VASP was used with PBE for all entries. The table holds minimum optical phonon frequency and basal-plane product of resistivity and mean free path. It covers 7 crystals of space group P4/mmm.

| crystal | min. optical phonon at Γ (cm⁻¹) | basal-plane product of resistivity and mean free path (×10⁻¹⁶ Ω m²) |
|---|---|---|
| NiPt | 171.0 | 4.974 |
| Al3Ag | 67.7 | 6.556 |
| RhIr | 163.0 | 3.638 |
| TiAl2W | 110.0 | 11.171 |
| PdIr | 149.0 | 5.070 |
| TiNbAl2 | 145.8 | 10.243 |
| CoNiSn2 | 53.4 | 12.391 |

The top value of the minimum optical phonon frequency belongs to NiPt: 171.0 cm⁻¹. The bottom value belongs to CoNiSn2: 53.4 cm⁻¹. There is an inverse trend here. Where the basal-plane product of resistivity and mean free path is larger, the minimum optical phonon frequency is mostly lower. Not every pair fits. NiPt has the larger basal-plane product of resistivity and mean free path, 4.974 ×10⁻¹⁶ Ω m² compared with 3.638 ×10⁻¹⁶ Ω m² for RhIr. Its minimum optical phonon frequency, 171.0 cm⁻¹, is higher than the 163.0 cm⁻¹ of RhIr.